## Maximum atomic spin moment and volume per atom of crystals of space group P4/mmm

Listed are 7 crystals of space group P4/mmm with their maximum atomic spin moment and volume per atom, as calculated with PBE+U in VASP.

```
crystal,max. spin moment of an atom (μB),volume per atom (Å³)
Sr2YNi3O8,1.57,12.14
BaLaV2O6,1.44,12.58
Na3MgCo2F9,2.80,12.91
K3MgCo2F9,2.80,13.74
Rb3MgCo2F9,2.80,14.40
KNaNiF4,1.82,14.54
Eu2CoAu8,6.74,22.53
```

The volume per atom ranges from 12.14 Å³ for Sr2YNi3O8 to 22.53 Å³ for Eu2CoAu8. In most cases, the maximum atomic spin moment increases as the volume per atom does. An exception: the volume per atom of KNaNiF4 is larger than that of Na3MgCo2F9 (14.54 Å³ against 12.91 Å³), whereas its maximum atomic spin moment is smaller (1.82 μB against 2.80 μB). Down the group, the volume per atom grows steadily: Na3MgCo2F9 12.91 Å³, K3MgCo2F9 13.74 Å³, Rb3MgCo2F9 14.40 Å³.